For 11 crystals of space group Pmmm, the shear modulus, minimum optical phonon frequency and bulk modulus were calculated with SevenNet 0.13.0 at the SevenNet-0 level. The results are given in the table.

\begin{tabular}{lrrr}
\hline
crystal & shear modulus (GPa) & min. optical phonon at Γ (cm⁻¹) & bulk modulus (GPa) \\
\hline
Sr3HfF10 & 31 & 27.9 & 76 \\
VFeCoNi & 44 & 34.0 & 155 \\
Fe2CoPt & 51 & 98.0 & 147 \\
Fe2Ni5Pd & 53 & 98.6 & 165 \\
Ti2NClF2 & 54 & 104.3 & 124 \\
TiIrRu2O8 & 63 & -126.3 & 233 \\
NiPdPtRu & 70 & -32.7 & 223 \\
HfTi2NbO8 & 81 & -68.3 & 209 \\
Zr2SiSnO8 & 86 & -197.9 & 210 \\
Hf2SiSnO8 & 93 & -183.2 & 223 \\
Ti2SiSnO8 & 99 & -157.4 & 216 \\
\hline
\end{tabular}

The minimum optical phonon frequency ranges from -197.9 cm⁻¹ for Zr2SiSnO8 to 104.3 cm⁻¹ for Ti2NClF2. A higher shear modulus is, in most cases, accompanied by a lower minimum optical phonon frequency. Ti2NClF2 goes against this: its shear modulus is higher than that of Sr3HfF10 (54 GPa against 31 GPa), yet its minimum optical phonon frequency is higher (104.3 cm⁻¹ against 27.9 cm⁻¹). Descending one group in the series Ti2SiSnO8 -157.4 cm⁻¹, Zr2SiSnO8 -197.9 cm⁻¹, Hf2SiSnO8 -183.2 cm⁻¹, with all other elements unchanged, the minimum optical phonon frequency is not altered in a consistent direction. For the tabulated phonon frequencies, a negative sign marks an imaginary value. A structure that shows one or more such values is not stable in its present form.